# Crystals of space group P2_1/m: formation energy, shear modulus and longitudinal speed of sound

The table below gives the formation energy, shear modulus and longitudinal speed of sound of 11 crystals of space group P2_1/m. All values were obtained from MACE-MPA-0+D3(BJ) calculations carried out in MACE 0.3.16.

```
crystal,formation energy (eV/atom),shear modulus (GPa),longitudinal speed of sound (km/s)
LuYO3,-3.81,52.41,5.369
Lu2Si2O7,-3.49,70.36,5.825
La2Si2O7,-3.45,42.19,5.748
HfGeO4,-2.74,42.21,4.356
LaLuS3,-2.19,25.04,4.010
CdBiBrO2,-1.36,18.67,3.162
BaCSIN,-1.08,10.53,3.253
ScAlInN3,-1.05,124.69,8.124
SiGeSnN4,-0.42,54.90,6.966
Sb4Te3S3,-0.21,6.68,2.423
Ge2SnN4,-0.08,47.23,6.516
```

A higher shear modulus is, on the whole, accompanied by a higher longitudinal speed of sound. LuYO3 and La2Si2O7 depart from this pattern: with 52.41 GPa against 42.19 GPa, LuYO3 has the higher shear modulus, yet its longitudinal speed of sound of 5.369 km/s is lower than the 5.748 km/s found for La2Si2O7.